### Surface energy, density of states near the Fermi level and maximum atomic spin moment of films that contain manganese

Listed here are 18 films that contain manganese with their surface energy, density of states near the Fermi level and maximum atomic spin moment. The values come from calculations with PBE, run in VASP 6.6.1.

\begin{tabular}{lrrrrr}
\hline
crystal & crystal structure & film & surface energy (J/m²) & DOS within 0.2 eV of the Fermi level (states/eV per atom) & max. spin moment of an atom (μB) \\
\hline
MnAlGe(100) & P4/nmm & 9.7 Å & 1.37 & 0.54 & 2.74 \\
MnSi(001) & P2\_13 & 6.8 Å & 2.06 & 0.60 & 2.81 \\
MnGaGe(100) & P4/nmm & 5.9 Å & 1.12 & 0.74 & 2.93 \\
MnCoGe(11-20) & P6\_3/mmc & 4.1 Å & 1.52 & 0.82 & 3.04 \\
MnFe2Co(110) & P4mm & 8.0 Å & 2.50 & 1.26 & 3.17 \\
Mn2FeGe(100) & Ama2 & 4.2 Å & 1.75 & 1.03 & 3.21 \\
MnGaCo2(110) & Heusler & 8.1 Å & 2.11 & 0.93 & 3.27 \\
Mn2As(001) & P4/nmm & 19.0 Å & 1.18 & 0.90 & 3.41 \\
MnSb4(110) & C2/m & 7.9 Å & 0.64 & 0.55 & 3.43 \\
MnZn3(111) & Cu3Au type & 6.6 Å & 1.03 & 0.57 & 3.62 \\
MnTe2(001) & Pa-3 & 6.4 Å & 0.24 & 0.83 & 3.64 \\
MnGaNiAg(110) & P4mm & 6.1 Å & 1.18 & 0.69 & 3.81 \\
MnFeNiPd(100) & Ama2 & 6.5 Å & 1.51 & 0.89 & 3.90 \\
MnGaNi2(100) & I4/mmm & 3.8 Å & 1.69 & 0.59 & 3.91 \\
MnCuSe2(11-20) & R-3m & 5.6 Å & 0.60 & 0.44 & 4.15 \\
MnPtTe2(10-10) & P-3m1 & 11.1 Å & 0.24 & 0.48 & 4.16 \\
MnS(001) & rock salt & 15.3 Å & 0.34 & 0.52 & 4.21 \\
Mn2HgS3(100) & Imm2 & 6.1 Å & 0.39 & 0.16 & 4.27 \\
\hline
\end{tabular}

Among the 3 crystals that contain cobalt, the surface energy averages 2.04 J/m². The remaining crystals average 1.02 J/m². The surface energy and the density of states near the Fermi level mostly rise together in this table. MnAlGe(100) runs against this tendency: its surface energy of 1.37 J/m² is higher than that of MnTe2(001) (0.24 J/m²), yet its density of states near the Fermi level, 0.54 states/eV per atom, is lower than the 0.83 states/eV per atom of MnTe2(001).